We ran PBEsol calculations in the unnamed code for 6 crystals with the fluorite structure, and the table gives their lattice parameter a, electron mean free path at 300 K, phonon-limited resistivity at 300 K and Poisson's ratio.

```
crystal	a (Å)	electron mean free path at 300 K (nm)	resistivity from phonons at 300 K (μΩ cm)	Poisson's ratio
LaH2	5.595	10.53	16	0.29
IrSn2	6.348	8.12	16	0.37
LuH2	4.958	11.77	12	0.23
PtSn2	6.458	13.69	12	0.38
ScH2	4.726	11.56	11	0.22
NiSi2	5.389	13.37	11	0.35
```

In most pairs, the crystal with the larger lattice parameter a also has the higher Poisson's ratio. The tendency does not hold for LaH2 and NiSi2. The lattice parameter a of LaH2 is larger, at 5.595 Å against 5.389 Å, but its Poisson's ratio is lower: 0.29 against 0.35. Averaged over the 3 crystals that contain hydrogen, the Poisson's ratio is 0.25, against 0.37 for the rest.